Band gaps of crystals that contain potassium

Calculated band gaps for 11 crystals that contain potassium (PBE0@PBE, GPAW). These calculations use geometries relaxed earlier with PBEsol. The mean atomic mass needs no calculation beyond the formula.

| crystal | mean atomic mass (u) | band gap (eV) |
|---|---|---|
| KClO3 (Pnma) | 25 | 8.139 |
| KMgF3 (cubic perovskite) | 24 | 10.326 |
| K2MgZnF6 (Fm-3m) | 28 | 9.144 |
| RbKMg2F6 (P4/mmm) | 29 | 10.357 |
| KYTe2 (R-3m) | 96 | 2.643 |
| K4HgAsP (R3m) | 66 | 2.159 |
| K4SnS4 (P-43m) | 45 | 3.717 |
| KLaTe2 (R-3m) | 108 | 2.846 |
| Rb3KI4 (Pm-3m) | 100 | 5.617 |
| KYSe2 (R-3m) | 71 | 3.548 |
| KI (rock salt) | 83 | 5.707 |

- Range of band gap: from 2.159 eV for K4HgAsP up to 10.357 eV for RbKMg2F6.
- There is a general tendency here for a higher mean atomic mass to go with a smaller band gap.
- The trend fails for Rb3KI4 and K4HgAsP. Although the mean atomic mass of Rb3KI4 is higher (100 u, against 66 u), its band gap is larger, at 5.617 eV against 2.159 eV.
- Mean band gap: 9.942 eV for the 3 crystals that contain fluorine, 4.297 eV for the rest.

Calculations of this kind say nothing about whether each crystal can actually be made, and some of them are known only on paper.